# Computed distance to the site's neighbours and change in volume per atom for point defects in crystals that contain antimony

Calculations with PBEsol, run in VASP 6.6.1, provide the distance to the site's neighbours and change in volume per atom of the 7 point defects in crystals that contain antimony below.

```
crystal	crystal structure	defect	mean distance to neighbours (Å)	change in volume (%)
GaIn2SbP2	P3m1	25% Mg	2.588	-1.5
In3Sb2As	Imm2	6.67% Zn	2.569	-1.7
PdSb2	Pa-3	12.5% Ge	2.611	-2.3
Ca4Sb2Se	P-6m2	12.5% Sn	3.079	-0.1
Cr3NiSb4	P-3m1	6.25% As	2.512	-1.7
Rb2AgSb	Cmcm	25% Mg	2.744	1.5
GeSnSb2	I-42d	12.5% Bi	3.134	0.6
```

A larger change in volume per atom generally goes along with a larger distance to the site's neighbours in this table, although the trend is not strict. Against the trend, the distance to the site's neighbours of In3Sb2As with 6.67% Zn is smaller than that of PdSb2 with 12.5% Ge, 2.569 Å against 2.611 Å, although its change in volume per atom is larger, -1.7 % against -2.3 %.